In the table below are the basal-plane lattice thermal conductivity at 300 K and longitudinal speed of sound of 9 crystals of space group R-3m. These values were not taken from elsewhere but calculated by us with PET-OMAD-S in UPET.

```
crystal	basal-plane lattice thermal conductivity at 300 K (W/(m K))	longitudinal speed of sound (km/s)
Mg3ZnSi2O8	11	8.79
CaMgO2	15	8.29
YSc2InN4	11	7.45
CsYSe2	3	3.69
RbBiS2	2	3.64
Sc2GaIn2N5	7	6.80
MgZnO2	11	7.41
CsLaSe2	2	3.17
ScGaN2	12	7.78
```

Looking across the table, the longitudinal speed of sound and the basal-plane lattice thermal conductivity at 300 K mostly move together, so that a higher longitudinal speed of sound usually comes with a higher basal-plane lattice thermal conductivity at 300 K. The comparison between Mg3ZnSi2O8 and ScGaN2 runs the other way. Although the longitudinal speed of sound of Mg3ZnSi2O8 is higher, at 8.79 km/s against 7.78 km/s, its basal-plane lattice thermal conductivity at 300 K is lower, at 11 W/(m K) against 12 W/(m K). Of all the entries, Mg3ZnSi2O8 shows the highest longitudinal speed of sound, namely 8.79 km/s, and CsLaSe2 the lowest, namely 3.17 km/s.